### Results for crystals of space group Imm2: volume per atom and formation energy

Using VASP, PBEsol calculations were carried out for 10 crystals of space group Imm2. The table holds their calculated volume per atom and formation energy.

| crystal | volume per atom (Å³) | formation energy (eV/atom) |
|---|---|---|
| CoCu3Ag | 12.3 | 0.210 |
| Au2SnSe3 | 26.6 | −0.067 |
| VNiCu | 11.4 | −0.094 |
| ScTaV2Re2 | 15.7 | −0.283 |
| Al2Ga3As5 | 22.8 | −0.360 |
| Zn2HgSe2S | 23.3 | −0.514 |
| Zn5Te2Se2S | 23.9 | −0.555 |
| Mg7Se6S | 25.6 | −1.240 |
| Zn3Sn2O5 | 15.1 | −1.384 |
| NaLaSn2O6 | 12.9 | −2.216 |

Across the entries, the volume per atom and the formation energy varied without a clear pattern between them. Averaged over the 4 crystals that contain selenium, the volume per atom was 24.9 Å³, against 15.0 Å³ for the rest.